Table of defect formation energy and gap between filled and empty levels: point defects in crystals that contain tellurium

For 6 point defects in crystals that contain tellurium, the defect formation energy and gap between filled and empty levels below were computed with PBE using VASP.

| crystal | crystal structure | defect | defect formation energy (eV) | gap between filled and empty levels (eV) |
|---|---|---|---|---|
| Ge2Sb2Te5 | Cm | Sb vacancy (site 2 of 2), cell of 35 atoms | 1.268 | 0.0 |
| Y2Te2S | – | Y vacancy, sheet, cell of 34 atoms | 4.580 | 0.0 |
| Zn5HgTeS5 | P3m1 | S vacancy (site 1 of 5), cell of 35 atoms | 3.467 | 0.0 |
| ZnTe | I-4m2 | Zn vacancy, −1.2% biaxial strain in the (001) plane, cell of 31 atoms | 2.262 | 0.0 |
| Ge4TeSe2S | R3m | Te interstitial, cell of 33 atoms | 1.845 | 0.4 |
| Cd3TeSeS | Imm2 | Te-on-S antisite, cell of 30 atoms | 0.356 | 0.5 |

Broadly, defect formation energy and gap between filled and empty levels run opposite, so a higher defect formation energy usually means a smaller gap between filled and empty levels. The Te interstitial in Ge4TeSe2S goes against this: its defect formation energy is higher than that of the Sb vacancy in Ge2Sb2Te5 (1.845 eV against 1.268 eV), yet its gap between filled and empty levels is larger (0.4 eV against 0.0 eV). The defect formation energy is highest for the Y vacancy in Y2Te2S, at 4.580 eV, and lowest for the Te-on-S antisite in Cd3TeSeS, at 0.356 eV. Neutral defects only, and atoms are exchanged with the pure elements.